**A table of surface energy and work function for films with (11-20) faces that contain nitrogen**

The 11 films with (11-20) faces that contain nitrogen in the table were treated with PBEsol in GPAW, and their surface energy and work function are given as calculated.

\begin{tabular}{lrrrr}
\hline
crystal & crystal structure & film & surface energy (J/m²) & work function (eV) \\
\hline
NbAlN2(11-20) & R-3m & 7.2 Å & 3.0 & 3.78 \\
ZrNbN2(11-20) & P-6m2 & 9.1 Å & 2.7 & 3.84 \\
ZrHfN2(11-20) & P-6m2 & 7.9 Å & 2.9 & 3.88 \\
TaMoN2(11-20) & P3m1 & 6.1 Å & 1.4 & 3.91 \\
TiN(11-20) & WC type & 5.7 Å & 2.6 & 3.96 \\
TaNbCN(11-20) & R3m & 7.8 Å & 3.1 & 3.96 \\
Nb2CN(11-20) & P3m1 & 4.9 Å & 1.6 & 3.97 \\
ZrRuN2(11-20) & R-3m & 9.9 Å & 3.1 & 4.07 \\
HfWCN(11-20) & P3m1 & 7.4 Å & 3.1 & 4.23 \\
WMoN2(11-20) & P-6m2 & 7.1 Å & 2.3 & 4.51 \\
ZnSnN2(11-20) & P-6m2 & 5.4 Å & 1.1 & 4.69 \\
\hline
\end{tabular}

Among these crystals, the work function is largest for ZnSnN2(11-20) (4.69 eV) and smallest for NbAlN2(11-20) (3.78 eV). Between the work function and the surface energy of these crystals there is no clear connection.